Crystals that contain oxygen: elastic constant C12 and mean nearest-neighbour distance

These 7 crystals that contain oxygen are listed with their elastic constant C12 and mean nearest-neighbour distance, which we calculated with PBE in VASP.

```
crystal	structure	C12 (GPa)	mean nearest-neighbour distance (Å)
MgHgO2	P3m1	66.0	2.054
Ba2TiO4	I4/mmm	69.1	2.234
ZrTeO	P2_13	92.2	2.405
MgMnO2	P3m1	94.3	2.014
Cu2O	Pn-3m	104.8	1.866
MgScGaO4	R3m	124.5	1.991
AlInO3	R3c	142.9	1.951
```

The mean nearest-neighbour distance spans from Cu2O, at 1.866 Å, to ZrTeO, at 2.405 Å. Crystals with a larger mean nearest-neighbour distance tend to have a lower elastic constant C12, though not in every case. ZrTeO breaks this: its mean nearest-neighbour distance is larger than that of MgHgO2, 2.405 Å against 2.054 Å, yet its elastic constant C12 is higher, 92.2 GPa against 66.0 GPa.